### Crystals of space group R-3m: calculated longitudinal speed of sound, transverse speed of sound and elastic constant C11

The longitudinal speed of sound, transverse speed of sound and elastic constant C11 of 14 crystals of space group R-3m have been calculated with PET-OMAD-S, using UPET 0.3.1. The results are collected in the following table.

```
crystal     longitudinal speed of sound (km/s)  transverse speed of sound (km/s)  C11 (GPa)
Al2Cu5Ag                                 4.642                              1.89     222.69
Mg2GaIn3O8                               6.204                              3.16     228.68
Cd4TeS3                                  4.110                              2.12     105.66
Sc2GaIn2N5                               6.802                              3.66     353.23
Ti3SiS8                                  5.396                              3.12      95.68
Ge4TeS3                                  4.656                              2.62     109.84
Hf3Sn3N8                                 5.809                              3.07     335.91
MgGeO2                                   7.659                              4.76     264.41
TlSbTe2                                  2.762                              1.54      62.66
NaSbTe2                                  3.123                              1.74      56.57
NbMo3                                    5.848                              2.85     337.89
MgHfAs2                                  4.277                              2.38     140.31
Ge2B13                                   8.687                              5.10     330.70
MgAg                                     3.929                              1.96     106.76
```

Of all entries, Sc2GaIn2N5 has the highest elastic constant C11, at 353.23 GPa, while NaSbTe2 has the lowest, at 56.57 GPa. Where the longitudinal speed of sound is higher, the elastic constant C11 is mostly higher too. Against the trend, a higher longitudinal speed of sound is found for Ti3SiS8 than for MgHfAs2 (5.396 km/s and 4.277 km/s), whereas the elastic constant C11 of Ti3SiS8 is lower: 95.68 GPa, compared with 140.31 GPa. A further exception is found for MgGeO2 and NbMo3: the longitudinal speed of sound of MgGeO2 is higher (7.659 km/s against 5.848 km/s), yet its elastic constant C11 is lower (264.41 GPa against 337.89 GPa). The mean elastic constant C11 is 83.68 GPa for the 4 crystals that contain tellurium and 241.63 GPa for all others.